**Table of volume per atom and density for crystals of space group Fmm2**

For 15 crystals of space group Fmm2, we calculated the volume per atom and density with PBEsol, running GPAW. Here is what came out. The mean atomic mass is given by the formula of each crystal and is not an output of the calculations.

\begin{tabular}{lrrr}
\hline
crystal & mean atomic mass (u) & volume per atom (Å³) & density (g/cm³) \\
\hline
TaNb7N8 & 59.0 & 10.6 & 9.23 \\
Cs4Si3S3 & 71.2 & 34.2 & 3.46 \\
Al3Cu2Rh & 51.8 & 13.8 & 6.22 \\
Ga3InAs2P2 & 67.0 & 22.9 & 4.86 \\
Be6BiAsP2 & 40.0 & 14.9 & 4.46 \\
Na3As2PCl2 & 40.1 & 23.5 & 2.83 \\
Fe3NiB2 & 41.3 & 8.7 & 7.84 \\
Cu2HgSnSe2S2 & 83.6 & 22.6 & 6.15 \\
Na3SbAs2Br2 & 62.5 & 25.8 & 4.03 \\
Nb3Co2Mo & 82.1 & 14.7 & 9.29 \\
Na3As2PBr2 & 51.2 & 28.4 & 2.99 \\
Na3As2PI2 & 62.9 & 31.9 & 3.28 \\
Ag2HgSnTe4 & 130.7 & 32.8 & 6.63 \\
MgZn3Se2S2 & 55.3 & 21.6 & 4.25 \\
Li2Ga2TeSe3 & 64.7 & 24.4 & 4.41 \\
\hline
\end{tabular}

Where the volume per atom is larger, the density is usually lower. Ag2HgSnTe4 and MgZn3Se2S2 go against this. The volume per atom of Ag2HgSnTe4 is larger (32.8 Å³ versus 21.6 Å³), but its density, 6.63 g/cm³, is higher than the 4.25 g/cm³ of MgZn3Se2S2. Why is Ag2HgSnTe4 denser than MgZn3Se2S2 when it has more volume per atom? Its atoms are heavier, at 130.7 u on average compared with 55.3 u. Density is mean atomic mass over volume per atom, so the heavier atoms settle the matter. At the top end of the volume per atom column is Cs4Si3S3 (34.2 Å³), and at the bottom end is Fe3NiB2 (8.7 Å³). The volume per atom barely separates Be6BiAsP2 from Nb3Co2Mo, at 14.9 Å³ and 14.7 Å³, while the density does, at 4.46 g/cm³ and 9.29 g/cm³. Splitting the table, we find a mean volume per atom of 27.4 Å³ for the 4 crystals that contain sodium and 20.1 Å³ for the others.